Computed density of states near the Fermi level, formation energy and volume per atom for a set of crystals that contain indium

For 11 crystals that contain indium, the density of states near the Fermi level, formation energy and volume per atom listed here were obtained from calculations with PBE, carried out in VASP 6.6.1.

| crystal | DOS within 0.2 eV of the Fermi level (states/eV per atom) | formation energy (eV/atom) | volume per atom (Å³) |
|---|---|---|---|
| In5Bi (R-3m) | 0.32 | 0.0590 | 33.065 |
| InTlAsBr (Fmmm) | 0.16 | -0.3050 | 31.270 |
| InCd3As2P (P-6m2) | 0.56 | 0.0358 | 25.851 |
| InAgSn (P3m1) | 0.44 | 0.0501 | 24.037 |
| GaIn2SbP2 (I4mm) | 0.54 | 0.1265 | 22.875 |
| InB3Sb4 (Pm) | 0.16 | 0.4859 | 22.165 |
| InAg2Sn (P4/mmm) | 0.37 | 0.0469 | 21.798 |
| Ga3InSb2N2 (R3m) | 0.22 | 0.2051 | 21.352 |
| In3Cu2Au2Sn (Pmm2) | 0.33 | -0.0865 | 20.305 |
| HfMnIn2Si2 (P-3m1) | 0.66 | 0.2392 | 18.534 |
| Mn3InN (Pm-3m) | 0.92 | -0.1340 | 11.660 |

The formation energy ranges from -0.3050 eV/atom for InTlAsBr to 0.4859 eV/atom for InB3Sb4. For the crystals listed, knowledge of the formation energy gives little indication of the density of states near the Fermi level. Of the crystals listed, 3 contain antimony. Their mean formation energy is 0.2725 eV/atom, compared with -0.0118 eV/atom for the others.